## Density, bulk modulus and elastic constant C44 for a set of crystals of three elements

Below are 10 crystals of three elements. Their density, bulk modulus and elastic constant C44 were calculated using PBEsol as implemented in VASP.

```
crystal   structure  density (g/cm³)  bulk modulus (GPa)  C44 (GPa)
Mo2Si3Ge       P4mm              7.1                 208     192.82
AlOs2Mo     Heusler             14.7                 303     145.78
Ta3NbN2        P3m1             13.8                 277     124.73
Pb5TeSe4       R-3m              8.4                  52      47.50
PaInRu2     Heusler             12.6                 191      30.95
Ba2NCl         R-3m              5.0                  46      23.68
Ga2BiAs        P3m1              6.5                  51      22.36
Mn4Se3S       P-43m              4.3                  37      18.81
LiAlS2         P3m1              2.1                  43      11.93
Cs2CrF6       Fm-3m              4.1                  18       6.96
```

Crystals with a higher bulk modulus tend to have a higher elastic constant C44 as well. Compare AlOs2Mo and Mo2Si3Ge: 303 GPa against 208 GPa for the bulk modulus, but 145.78 GPa against 192.82 GPa for the elastic constant C44, so the elastic constant C44 of AlOs2Mo is lower despite its higher bulk modulus. Of these crystals, Mo2Si3Ge has the highest elastic constant C44, at 192.82 GPa, whilst Cs2CrF6 has the lowest elastic constant C44, at 6.96 GPa.